**Calculated defect formation energy and maximum shift of a host atom of point defects in crystals that contain copper**

For 11 point defects in crystals that contain copper, the defect formation energy and maximum shift of a host atom were calculated with PET-MAD-S 1.6, using UPET. The results are given in the table below.

| crystal | crystal structure | defect | defect formation energy (eV) | max. shift of a host atom (Å) |
|---|---|---|---|---|
| SrCu2Sb2 | P4/nmm | Sr interstitial, cell of 31 atoms | 2.3 | 2.66 |
| Cu2HgSnSe4 | I-42m | Se interstitial, cell of 33 atoms | 1.7 | 1.29 |
| SrCuSb | P6_3/mmc | Cu interstitial, cell of 25 atoms | 1.5 | 0.56 |
| Al4CuRu | P4/mmm | Ru-on-Al antisite, cell of 24 atoms | 1.0 | 0.52 |
| YCu | CsCl type | Cu-on-Y antisite, cell of 32 atoms | 1.9 | 0.44 |
| Al2Cu3Ru3 | R-3m | Ru-on-Al antisite, cell of 32 atoms | 1.3 | 0.35 |
| BaCuAs | P6_3/mmc | As-on-Cu antisite, cell of 24 atoms | 0.1 | 0.22 |
| Y3ScCu4 | Im-3m | Y-on-Cu antisite, cell of 32 atoms | 2.2 | 0.19 |
| CuAuSn2 | R3 | Cu vacancy (site 3 of 3), cell of 23 atoms | 0.4 | 0.12 |
| Al6CoNiCu2 | P3m1 | Al vacancy (next to 3 Cu and 3 Ni), cell of 29 atoms | 2.4 | 0.10 |
| AlGaCu2Se4 | I-4 | Cu vacancy (site 2 of 2), cell of 39 atoms | 0.1 | 0.10 |

The defect formation energy does not follow the maximum shift of a host atom in any clear way across this set.